### A table of mean nearest-neighbour distance, surface energy and work function for films with (11-20) faces

The table below lists the mean nearest-neighbour distance, surface energy and work function of 10 films with (11-20) faces, all calculated with PBEsol in VASP.

| crystal | crystal structure | film | mean nearest-neighbour distance (Å) | surface energy (J/m²) | work function (eV) |
|---|---|---|---|---|---|
| MnTe(11-20) | NiAs type | 4.1 Å | 2.7058 | 0.394 | 4.7 |
| Li2CdGe2Sn(11-20) | R3m | 6.7 Å | 2.6902 | 0.614 | 4.2 |
| CaMgSi(11-20) | P-6m2 | 11.4 Å | 2.7932 | 0.974 | 3.8 |
| AlP(11-20) | NiAs type | 10.7 Å | 2.4378 | 1.015 | 5.5 |
| AlCu(11-20) | R-3m | 6.9 Å | 2.5280 | 1.301 | 4.4 |
| Al6Ni(11-20) | R-3m | 4.2 Å | 2.6381 | 1.333 | 4.3 |
| MgBC(11-20) | P-6m2 | 5.7 Å | 1.8420 | 1.783 | 3.4 |
| PtIr(11-20) | R-3m | 9.6 Å | 2.6464 | 2.720 | 5.2 |
| MnCoNi(11-20) | P3m1 | 3.6 Å | 2.3601 | 2.825 | 4.3 |
| SiC(11-20) | NiAs type | 4.3 Å | 1.8915 | 3.330 | 5.7 |

At one end of the range is CaMgSi(11-20), whose mean nearest-neighbour distance is largest in the table at 2.7932 Å, and at the other end is MgBC(11-20), whose mean nearest-neighbour distance is smallest, at 1.8420 Å. The mean nearest-neighbour distance runs against the surface energy here. In most pairs of crystals, the one with the higher surface energy has the smaller mean nearest-neighbour distance. Not every pair follows this pattern. Compare PtIr(11-20) and AlP(11-20): PtIr(11-20) has the higher surface energy, 2.720 J/m² to 1.015 J/m², and still its mean nearest-neighbour distance, 2.6464 Å, is larger than the 2.4378 Å of AlP(11-20).